Entries: 9 crystals of space group Pnma that contain silicon. Columns: lattice parameter b and lattice parameter a, as calculated with WC in SIESTA.

```
crystal,b (Å),a (Å)
Ca2Si,4.792,7.48
TiRuSi,3.937,6.04
TiPtSi,3.786,6.31
TiCoSi,3.681,6.06
Pt2Si,3.642,6.46
TiNiSi,3.633,6.11
PtSi,3.610,5.62
PdSi,3.425,5.59
NiSi,3.342,5.14
```

Ca2Si has the largest lattice parameter a (7.48 Å), NiSi the smallest (5.14 Å). Crystals with a larger lattice parameter b mostly have a larger lattice parameter a. TiRuSi and Pt2Si run against this: TiRuSi has the larger lattice parameter b (3.937 Å against 3.642 Å), yet its lattice parameter a is smaller, 6.04 Å against 6.46 Å. Going down the group in NiSi 5.14 Å, PdSi 5.59 Å, PtSi 5.62 Å, the lattice parameter a goes up at each step.